Here you find 7 crystals that contain germanium with their minimum optical phonon frequency, volume per atom and maximum zone-centre phonon frequency without LO shift, all calculated with WC using GPAW 26.7.0.

```
crystal,structure,min. optical phonon at Γ (cm⁻¹),volume per atom (Å³),"max. phonon at Γ, no LO shift (cm⁻¹)"
In2Ge,antifluorite,99.84,25.78,120
Ge3Te2Se,I4/mmm,-93.96,24.36,123
SiGe,wurtzite,65.54,21.41,407
Si5Ge3,Amm2,73.58,21.08,484
BaGaGeH,P3m1,103.84,20.73,1141
Si3Ge,P2_1/m,58.97,20.71,495
TiGeO3,cubic perovskite,-242.67,11.35,581
```

No crystal in the table has a volume per atom above that of In2Ge (25.78 Å³) or below that of TiGeO3 (11.35 Å³). In most cases, the crystals whose volume per atom is larger are those whose maximum zone-centre phonon frequency without LO shift is lower. Compare BaGaGeH with Si3Ge: with volume per atom values of 20.73 Å³ and 20.71 Å³, the volume per atom of BaGaGeH is larger. Its maximum zone-centre phonon frequency without LO shift, however, is higher, at 1141 cm⁻¹ against 495 cm⁻¹.

In the table of phonon frequencies, a negative entry stands for an imaginary frequency. When I see one, I take it to mean that the structure is not stable in this form.